A look at the refractive index and mean nearest-neighbour distance of crystals of space group I-42d

For this comparison I took 9 crystals of space group I-42d and calculated their refractive index and mean nearest-neighbour distance with PBE, using VASP. The mean atomic mass in the table follows from the formula alone, not from any calculation.

```
crystal	long-wavelength refractive index	mean atomic mass (u)	mean nearest-neighbour distance (Å)
BeSiN2	2.1	16.3	1.7601
MgSiN2	2.1	20.1	1.8490
KLiF2	1.4	21.0	2.0795
ZnBeO2	2.0	26.6	1.7559
MgSiP2	2.9	28.6	2.3376
SiS2	2.3	30.7	2.1523
AlCuS2	2.6	38.7	2.2916
MgHfN2	2.4	57.7	2.0812
ZnBeSe2	2.6	58.1	2.3117
```

- The refractive index and the mean nearest-neighbour distance largely move in step: the higher the one, the larger the other, as a rule.
- The rule does not hold for BeSiN2 compared with KLiF2. Its refractive index is higher (2.1 versus 1.4), but its mean nearest-neighbour distance is smaller (1.7601 Å versus 2.0795 Å).
- Of all the crystals in the table, MgSiP2 has the highest refractive index, 2.9. The lowest refractive index, 1.4, belongs to KLiF2.